Computed density of states near the Fermi level and substitution energy: point defects in crystals that contain boron

r2SCAN calculations in VASP 6.6.1 give the density of states near the Fermi level and substitution energy shown below for 15 point defects in crystals that contain boron.

\begin{tabular}{lrrrr}
\hline
crystal & crystal structure & defect & DOS within 0.4 eV of the Fermi level (states/eV per atom) & substitution energy (eV) \\
\hline
TiNbB2 & Amm2 & Mg-doped, cell of 28 atoms & 0.37 & 2.65 \\
RuReB4 & P-6m2 & Cu-doped, cell of 24 atoms & 0.20 & 2.34 \\
MgB2 & P6/mmm & Ga-doped, cell of 72 atoms & 0.21 & 2.17 \\
Ru2B3 & P6\_3/mmc & Ga-doped, cell of 40 atoms & 0.23 & 2.07 \\
Mo3B2 & P4/mbm & C-doped, cell of 30 atoms & 0.49 & 1.98 \\
ScCo3B2 & P6/mmm & Mg-doped, cell of 36 atoms & 0.56 & 1.81 \\
HfB2 & P6/mmm & Ta-doped, cell of 24 atoms & 0.13 & 1.13 \\
ZrB2 & P6/mmm & Ta-doped, cell of 24 atoms & 0.14 & 1.07 \\
WB2 & P6\_3/mmc & Mn-doped, cell of 48 atoms & 0.26 & 0.73 \\
YSc3B8 & P6/mmm & N-doped, cell of 24 atoms & 0.26 & 0.72 \\
ThTiB4 & Cmmm & Hf-doped, cell of 24 atoms & 0.27 & 0.33 \\
ThOs2B2 & Fddd & La-doped, cell of 30 atoms & 0.29 & 0.13 \\
Fe2B & I4/mcm & Mn-doped, cell of 24 atoms & 0.48 & -0.02 \\
ThWB4 & Cmmm & Mo-doped, cell of 24 atoms & 0.31 & -0.28 \\
AlBSb2 & R3m & Ge-doped, cell of 28 atoms & 0.12 & -0.79 \\
\hline
\end{tabular}

The density of states near the Fermi level spans from 0.12 states/eV per atom for Ge-doped AlBSb2 to 0.56 states/eV per atom for Mg-doped ScCo3B2. Sorting by the density of states near the Fermi level gives no clear trend in the substitution energy.